**Minimum direct gap and ionisation energy for a set of films with (11-20) faces**

Below are 13 films with (11-20) faces with their minimum direct gap and ionisation energy, all computed with PBEsol using Quantum ESPRESSO 7.5.

| crystal | crystal structure | film | minimum direct gap (eV) | ionisation energy (eV) |
|---|---|---|---|---|
| ScInN2(11-20) | R-3m | 6.5 Å | 0.4 | 4.31 |
| Pb5Te2Se2S(11-20) | R3m | 8.8 Å | 1.1 | 4.77 |
| CdPbSe2(11-20) | R-3m | 8.3 Å | 1.4 | 4.85 |
| Mg2SeS(11-20) | R-3m | 9.4 Å | 1.1 | 4.89 |
| AlN(11-20) | P6_3/mmc | 6.6 Å | 2.1 | 4.99 |
| Ga3As2N(11-20) | P3m1 | 5.6 Å | 0.7 | 5.08 |
| AlGa2As3(11-20) | – | 8 Å, As at the surface | 1.4 | 5.13 |
| AlAs(11-20) | wurtzite | 8.0 Å | 1.6 | 5.54 |
| Be3HgSe2S2(11-20) | R3m | 5.5 Å | 1.5 | 5.74 |
| ZnCd3Se2S2(11-20) | R3m | 8.2 Å | 1.6 | 5.87 |
| MgTe(11-20) | wurtzite | 20.5 Å | 2.5 | 5.87 |
| GaAlP2(11-20) | P3m1 | 3.8 Å | 2.1 | 5.90 |
| MgCd2S3(11-20) | P3m1 | 8.2 Å | 2.1 | 6.17 |

- Crystals with a larger minimum direct gap tend to have a higher ionisation energy.
- An exception: AlN(11-20) has a larger minimum direct gap than Be3HgSe2S2(11-20) (2.1 eV against 1.5 eV), yet its ionisation energy is lower (4.99 eV against 5.74 eV).
- The 3 crystals that contain nitrogen have a mean ionisation energy of 4.79 eV, the others one of 5.47 eV.